## Crystals of three elements: volume per atom and maximum zone-centre phonon frequency without LO shift

The table below lists volume per atom and maximum zone-centre phonon frequency without LO shift for 15 crystals of three elements, calculated with SevenNet-l3i5 in SevenNet.

```
crystal        structure  volume per atom (Å³)  max. phonon at Γ, no LO shift (cm⁻¹)
ZnSi2O5             Cmcm                   9.9                                890.61
VMoN2               P3m1                   9.6                                683.17
Zr4HfO10            Immm                  11.3                                635.64
HfNbF6             Fm-3m                  18.9                                560.72
Al5Cu3Ru2         P4/mmm                  13.4                                410.01
AlInP2               R3m                  23.4                                408.13
MgZn4S5              R3m                  20.8                                382.62
SiGe3Sn2              Cm                  26.5                                339.91
Ta2Nb4Se15            Cm                  27.3                                306.17
MnNi6Pt           P4/mmm                  11.5                                270.27
BaTiSb2           I4/mmm                  31.3                                234.27
Ti2TaW             F-43m                  17.0                                216.67
CsHfSb            P4/nmm                  42.8                                166.59
ThPdSn      half-Heusler                  26.3                                130.95
AuSn8Sb             C222                  28.2                                123.47
```

The data indicate that a lower maximum zone-centre phonon frequency without LO shift is usually found alongside a larger volume per atom. An exception is found in AlInP2 and MnNi6Pt: the volume per atom of AlInP2 is larger (23.4 Å³ against 11.5 Å³), but its maximum zone-centre phonon frequency without LO shift of 408.13 cm⁻¹ is higher than the 270.27 cm⁻¹ of MnNi6Pt.